This table collects calculated change in volume per atom, maximum gap near the Fermi level and distance to the site's neighbours for 11 point defects in crystals that contain lanthanum, obtained with r2SCAN in the unnamed code.

| crystal | crystal structure | defect | change in volume (%) | max. gap near the Fermi level (eV) | mean distance to neighbours (Å) |
|---|---|---|---|---|---|
| LaYO3 | P-3m1 | Hf-doped, cell of 30 atoms | -2.8 | 4.15 | 2.23 |
| LaYNb2O8 | C2 | 10% Zr | 0.2 | 4.02 | 2.02 |
| La2MgHfO6 | P2_1/c | 8.33% N | 1.1 | 2.91 | 2.34 |
| LaAlO3 | R-3c | Cu-doped, cell of 70 atoms | 0.5 | 2.83 | 1.96 |
| LaTaO4 | Cmc2_1 | 12.5% Se | 12.9 | 2.27 | 2.72 |
| BaLaAlS4 | P2_1/m | Gd-doped, cell of 28 atoms | -0.8 | 2.19 | 2.85 |
| LaGaSe2O | Pca2_1 | Zn-doped, cell of 40 atoms | -0.6 | 2.10 | 2.44 |
| LaYGeO5 | Pc | N-doped, cell of 32 atoms | 1.3 | 2.02 | 1.79 |
| LaCuO2 | R-3m | 12.5% Cd | 1.6 | 1.55 | 2.13 |
| LaInCu2O4 | C2/m | Sn-doped, cell of 32 atoms | -1.4 | 1.26 | 2.12 |
| Ba2LaRuO6 | P-1 | Ir-doped, cell of 40 atoms | 0.2 | 0.22 | 1.97 |

Sorting by maximum gap near the Fermi level gives no clear order in distance to the site's neighbours. Averaged over the 3 crystals that contain yttrium, the maximum gap near the Fermi level is 3.40 eV, compared with 1.92 eV for the rest.